## Calculated elastic constant C11, volume per atom, Debye temperature and minimum optical phonon frequency of crystals that contain nitrogen

The table below lists the elastic constant C11, volume per atom, Debye temperature and minimum optical phonon frequency of 11 crystals that contain nitrogen, calculated with PBEsol in Quantum ESPRESSO.

| crystal | structure | C11 (GPa) | volume per atom (Å³) | elastic Debye temperature (K) | min. optical phonon at Γ (cm⁻¹) |
|---|---|---|---|---|---|
| Al2GaN3 | I-4m2 | 388.8 | 10.788 | 774.00 | 209.35 |
| Sc4AlN5 | I4/mmm | 434.8 | 10.669 | 922.77 | 60.83 |
| GaInN2 | I-42d | 221.2 | 13.235 | 471.28 | 137.09 |
| InAlN2 | R-3m | 411.4 | 10.401 | 674.33 | 184.73 |
| BeGeN2 | I-42d | 319.4 | 9.194 | 851.67 | 256.37 |
| Sc2AlInN4 | R-3m | 409.7 | 10.794 | 708.49 | 117.82 |
| GaIn3N4 | P-43m | 191.2 | 14.317 | 412.43 | 117.91 |
| Ca2PbN2 | I4/mmm | 158.6 | 17.037 | 402.85 | -50.64 |
| YInN2 | P3m1 | 191.9 | 16.467 | 322.04 | 104.03 |
| Zr2N2O | I4/mmm | 189.8 | 17.522 | 389.47 | 163.18 |
| ScAl2GaN4 | P4mm | 486.8 | 9.405 | 916.16 | 149.62 |

There is a clear tendency in the table. Crystals whose elastic constant C11 is higher usually have a Debye temperature that is higher. BeGeN2 and InAlN2 break the rule: InAlN2 has a higher elastic constant C11 (411.4 GPa against 319.4 GPa) and still a lower Debye temperature (674.33 K against 851.67 K). Mean elastic constant C11: 426.3 GPa for the 5 crystals that contain aluminium, 212.0 GPa for all others. The highest elastic constant C11 in the table belongs to ScAl2GaN4 (486.8 GPa), the lowest to Ca2PbN2 (158.6 GPa). In this table, a negative frequency stands for an imaginary one, which means the structure is not stable in this form.